The table covers 6 crystals of space group Cmmm. Each row gives mean nearest-neighbour distance, shear modulus and longitudinal speed of sound as calculated with r2SCAN, using VASP.

```
crystal   mean nearest-neighbour distance (Å)  shear modulus (GPa)  longitudinal speed of sound (km/s)
SnPb3Te4                                 3.23                   27                                 3.2
AuPd3                                    2.80                   38                                 4.1
Hg4TeSe3                                 2.89                   18                                 3.0
TiSi                                     2.63                   53                                 6.9
YAl3N4                                   2.08                  154                                 9.6
KTaO3                                    2.14                   69                                 6.0
```

Of all the crystals here, SnPb3Te4 comes out with the largest mean nearest-neighbour distance (3.23 Å), while YAl3N4 has the smallest (2.08 Å). The shear modulus and the mean nearest-neighbour distance mostly run against each other. A higher shear modulus usually comes with a smaller mean nearest-neighbour distance. SnPb3Te4 and Hg4TeSe3 go against this: SnPb3Te4 has the higher shear modulus (27 GPa against 18 GPa), yet its mean nearest-neighbour distance is larger, 3.23 Å against 2.89 Å.